The table below lists the mean nearest-neighbour distance, density and bulk modulus of 7 crystals with the cubic Laves structure, which we calculate with PBE in Quantum ESPRESSO.

```
crystal  mean nearest-neighbour distance (Å)  density (g/cm³)  bulk modulus (GPa)
LaMg2                                 3.2867              3.7                  36
CaPd2                                 2.8959              7.2                  95
CaPt2                                 2.8800             12.5                 136
NaPt2                                 2.8317             12.6                 126
MgPt2                                 2.8035             13.1                 158
Au2Pb                                 3.0348             14.9                  87
Au2Bi                                 3.0230             15.2                 103
```

The mean nearest-neighbour distance is largest for LaMg2, at 3.2867 Å, and smallest for MgPt2, at 2.8035 Å. On the whole, the bulk modulus falls as the mean nearest-neighbour distance rises, with some exceptions. CaPt2 and NaPt2 go against this tendency: CaPt2 has the larger mean nearest-neighbour distance (2.8800 Å against 2.8317 Å), yet its bulk modulus is higher (136 GPa against 126 GPa).